The table below lists the mean nearest-neighbour distance and density of 9 crystals that contain vanadium, as calculated with SevenNet-0 in SevenNet 0.13.0. The mean atomic mass in the table is not a result of the calculations but follows directly from the chemical formula.

| crystal | mean atomic mass (u) | mean nearest-neighbour distance (Å) | density (g/cm³) |
|---|---|---|---|
| Ta2VN3 (P-6) | 75.8 | 2.063 | 11.44 |
| Ta2V3Si (P6_3/mmc) | 90.5 | 2.617 | 10.14 |
| VGaNi2 (Heusler) | 59.5 | 2.512 | 8.10 |
| ScNb2VB4 (Cm) | 40.6 | 2.093 | 5.95 |
| HfTi2VO8 (Cmmm) | 37.8 | 1.964 | 5.61 |
| TiV2CN2 (P-6m2) | 31.6 | 2.112 | 5.55 |
| LaYV2O8 (I-4) | 38.1 | 1.870 | 4.87 |
| YVO3 (P6_3/mmc) | 37.6 | 2.071 | 4.71 |
| VSi2 (P6_422) | 35.7 | 2.497 | 4.63 |

Within this table, the density and the mean nearest-neighbour distance show no clear relation to each other. Among the crystals listed, Ta2V3Si has the largest mean nearest-neighbour distance, at 2.617 Å, and LaYV2O8 the smallest, at 1.870 Å. Such calculations leave open whether all of these crystals are accessible in practice. Some of them exist only as theoretical structures.